Calculated minimum direct gap and ionisation energy of films with (110) faces

For 11 films with (110) faces, the table shows the minimum direct gap and ionisation energy. These were obtained from HSE06@PBE calculations in GPAW. The crystal structures had been relaxed with r2SCAN before these calculations.

```
crystal	crystal structure	film	minimum direct gap (eV)	ionisation energy (eV)
BaWO4(110)	I4_1/amd	11.3 Å	6.025	8.2
ZrO2(110)	I4_1/amd	5.7 Å	5.764	7.9
HfO2(110)	I4_1/amd	8.4 Å	5.484	7.6
MgSe(110)	zinc blende	6.3 Å	3.670	6.5
LiInO2(110)	I4_1/amd	7.7 Å	2.950	6.4
ZnSe(110)	zinc blende	10.0 Å	2.756	6.3
AlAs(110)	zinc blende	12.2 Å	2.305	5.7
MgPb2Te2Se(110)	I4mm	6.3 Å	2.064	4.8
SiGe(110)	zinc blende	7.8 Å, H-capped	1.849	4.9
GaAs(110)	zinc blende	10.0 Å	1.696	5.3
Ag4WO4(110)	I4/mmm	9.9 Å	1.131	5.1
```

In most cases, a larger minimum direct gap goes with a higher ionisation energy. Compare MgPb2Te2Se(110) with GaAs(110). The minimum direct gap is larger for MgPb2Te2Se(110) (2.064 eV) than for GaAs(110) (1.696 eV). Still, the ionisation energy of MgPb2Te2Se(110) is lower, at 4.8 eV against 5.3 eV. The 5 crystals that contain oxygen have a mean ionisation energy of 7.0 eV. For the others, the mean is 5.6 eV. The ionisation energy is highest for BaWO4(110), with 8.2 eV. It is lowest for MgPb2Te2Se(110), with 4.8 eV.